# Densities of crystals that contain carbon

For 14 crystals that contain carbon, the densities were calculated with the unnamed plane-wave code at the r2SCAN level and are given in the table. The mean atomic mass depends only on the formula and is therefore not a calculated result.

```
crystal,structure,mean atomic mass (u),density (g/cm³)
HC2N3,Cmc2_1,11.2,3.224
Si4GeC,P-1,32.8,3.247
TiNbAlC,P6_3mc,44.9,5.268
Zr3NbC4,Pm-3m,51.8,6.855
Nb4C3,R-3m,58.2,7.729
TiTaNbC3,P3m1,59.6,9.122
TaNb2C3,P2/m,67.1,9.949
Mo2C,Pnnm,68.0,9.108
HfTiTa2Nb2C6,P3m1,70.5,10.440
Ge2Sn2C,Cm,78.9,5.998
ZrTa2C3,I4/mmm,81.5,11.591
TaWMoC3,P3m1,82.8,12.945
Hf6NbC4N3,R3m,89.6,12.390
Ta5NbC2N,P1,115.1,14.009
```

Crystals with a higher density mostly also have a higher mean atomic mass. One exception is TiTaNbC3. Its density is higher than that of Ge2Sn2C (9.122 g/cm³ against 5.998 g/cm³), but its mean atomic mass, 59.6 u, is lower than that of Ge2Sn2C, 78.9 u. Ge2Sn2C has heavier atoms than TiTaNbC3, yet it has the lower density. The explanation is the volume per atom, which is 21.85 Å³ for Ge2Sn2C and 10.85 Å³ for TiTaNbC3. Separating the 6 crystals that contain tantalum from the others gives mean densities of 11.343 g/cm³ and 6.727 g/cm³, respectively. With 14.009 g/cm³, Ta5NbC2N has the highest density in the table, while HC2N3 has the lowest, 3.224 g/cm³.